# Calculated elastic constant C13, mean nearest-neighbour distance and Poisson's ratio for crystals that contain silicon

For 10 crystals that contain silicon we calculated the elastic constant C13, mean nearest-neighbour distance and Poisson's ratio with SevenNet-0 in SevenNet, and the table collects the results. Unlike the other columns, the mean atomic mass is fixed by the formula alone.

```
crystal	structure	C13 (GPa)	mean nearest-neighbour distance (Å)	Poisson's ratio	mean atomic mass (u)
YTaSi2O8	I-4	121.5	1.7479	0.3090	38
LaNbSi2O8	I-4m2	122.4	1.7551	0.3568	35
Hf2SiSnO8	I-4m2	125.3	1.8527	0.3575	53
SiSn3O8	R-3	106.2	1.9243	0.2902	43
Ti2Si3C5	P3m1	144.5	1.9284	0.3704	24
Si9Sn	I-4	58.3	2.3834	0.2895	37
Hf5AlSiC3	R3m	121.0	2.3974	0.3064	98
MnAlSi	P4/nmm	134.6	2.4301	0.4195	37
Mn2Al2SiGe	P4/nmm	107.3	2.4718	0.4128	44
ZrVRuSi2	I-4m2	162.1	2.4754	0.4241	60
```

The Poisson's ratio is highest for ZrVRuSi2 (0.4241) and lowest for Si9Sn (0.2895). If you sort by elastic constant C13, the Poisson's ratio tends to climb along with it. It is a tendency, not a strict rule. Not every pair fits. For LaNbSi2O8 the elastic constant C13 is 122.4 GPa and for Mn2Al2SiGe it is 107.3 GPa, so LaNbSi2O8 is ahead there. Its Poisson's ratio, however, is lower: 0.3568 for LaNbSi2O8, 0.4128 for Mn2Al2SiGe. SiSn3O8 and Mn2Al2SiGe have nearly the same elastic constant C13, 106.2 GPa and 107.3 GPa, but their Poisson's ratio differs clearly: 0.2902 against 0.4128. Averaged over the 3 crystals that contain tin, the Poisson's ratio is 0.3124. Over the remaining crystals it is 0.3713.